### Crystals of space group P3m1: elastic constant C13, density and elastic constant C44

The values in this table are elastic constant C13, density and elastic constant C44 for 12 crystals of space group P3m1, calculated in SevenNet 0.13.0 at the SevenNet-l3i5 level.

| crystal | C13 (GPa) | density (g/cm³) | C44 (GPa) |
|---|---|---|---|
| TiTa2Nb5C4 | 147.1 | 9.03 | 61.3 |
| Hg4TeSe3 | 27.4 | 7.46 | 9.6 |
| InAuTeSe | 30.4 | 6.77 | 2.9 |
| NbVC | 172.3 | 6.76 | 68.6 |
| GaIn2Te2Se | 32.5 | 6.26 | 23.4 |
| MgCd2Hg3Se6 | 30.1 | 6.12 | 11.6 |
| LaY2TiO6 | 108.6 | 5.66 | 63.1 |
| Cd4TeSe3 | 27.9 | 5.36 | 11.0 |
| In3SbAs2 | 29.1 | 5.33 | 15.6 |
| Zn4TeSe3 | 32.5 | 5.16 | 16.0 |
| Al6CoNiRu | 90.5 | 4.52 | 18.5 |
| GaInP2 | 33.6 | 4.32 | 30.5 |

For these crystals, knowing the density does not help much in guessing the elastic constant C44.